Here we present density of states near the Fermi level, volume per atom and band gap for 13 crystals that contain tellurium, all calculated with r2SCAN in VASP 6.6.1.

| crystal | structure | DOS within 0.2 eV of the Fermi level (states/eV per atom) | volume per atom (Å³) | band gap (eV) |
|---|---|---|---|---|
| Fe3TeO6 | R3 | 0.780 | 11.24 | 0.00 |
| In2TeS2 | I4/mmm | 0.769 | 23.92 | 0.00 |
| CsAsTe2 | P4/mbm | 0.655 | 39.20 | 0.00 |
| HgTe | rock salt | 0.573 | 28.29 | 0.00 |
| Ni3Te4 | C2/m | 0.564 | 20.34 | 0.00 |
| HfWTe2Se2 | P2/m | 0.546 | 26.41 | 0.00 |
| GaSnTe2 | P4/mmm | 0.495 | 28.96 | 0.00 |
| Cu3Te2 | P4mm | 0.398 | 19.60 | 0.00 |
| K2TeBrF6 | Fm-3m | 0.382 | 23.61 | 0.00 |
| CdPtTeSe | P4/mmm | 0.323 | 22.28 | 0.00 |
| HgSn2Pb2Te5 | P4mm | 0.266 | 31.76 | 0.00 |
| In2TeO2 | I4/mmm | 0.181 | 17.75 | 0.00 |
| Zn2Cd2TeS3 | Pmmm | 0.121 | 20.59 | 0.00 |

- In this table, the density of states near the Fermi level and the volume per atom show no clear relation.
- Among these crystals, CsAsTe2 has the largest volume per atom (39.20 Å³) and Fe3TeO6 the smallest (11.24 Å³).
- With almost equal densities of states near the Fermi level of 0.780 states/eV per atom and 0.769 states/eV per atom, Fe3TeO6 and In2TeS2 still differ clearly in volume per atom: 11.24 Å³ against 23.92 Å³.